Poisson's ratio and Debye temperature of crystals that contain sulfur

The Poisson's ratio and Debye temperature shown here for 19 crystals that contain sulfur were obtained by calculation, with rev-vdW-DF2 as the method and VASP 6.6.1 as the program.

| crystal | structure | Poisson's ratio | elastic Debye temperature (K) |
|---|---|---|---|
| MgS | rock salt | 0.2101 | 578 |
| Ge2SeS | P4/mmm | 0.1949 | 367 |
| GeSnTeS | R3m | 0.2355 | 234 |
| SnS | Pnma | 0.2358 | 229 |
| ZnS | P6_222 | 0.2868 | 376 |
| SnS | rock salt | 0.2634 | 287 |
| Ge2SeS | R-3m | 0.2015 | 363 |
| Cu2C2SN2O | Pm | 0.3361 | 174 |
| Sr2MgS3 | P-3m1 | 0.2602 | 358 |
| HgPbS2 | R3m | 0.3946 | 124 |
| PbS | rock salt | 0.2645 | 228 |
| MgPb2S3 | P-3m1 | 0.2825 | 262 |
| RuS2 | Pa-3 | 0.2186 | 603 |
| PbS | NiAs type | 0.2958 | 207 |
| Li2C2SN2O | Pm | 0.2909 | 348 |
| GeS | rock salt | 0.1955 | 412 |
| AgAuS2 | C2/m | 0.3544 | 161 |
| SnS | NiAs type | 0.3141 | 233 |
| WS2 | Pa-3 | 0.3282 | 354 |

As a rule, though not a strict one, the crystals with a higher Debye temperature are those with a lower Poisson's ratio. ZnS does not fit this tendency: its Debye temperature is higher than that of GeSnTeS (376 K against 234 K), yet its Poisson's ratio is higher (0.2868 against 0.2355). Another case runs against the tendency. WS2 has a higher Debye temperature than SnS (Pnma), 354 K compared with 229 K, but its Poisson's ratio of 0.3282 is higher than the 0.2358 found for SnS (Pnma). If we change only one element and move it down its group, the Debye temperature falls at each step: GeS 412 K, SnS (rock salt) 287 K, PbS (rock salt) 228 K. The highest Debye temperature in the table belongs to RuS2, at 603 K, and the lowest to HgPbS2, at 124 K.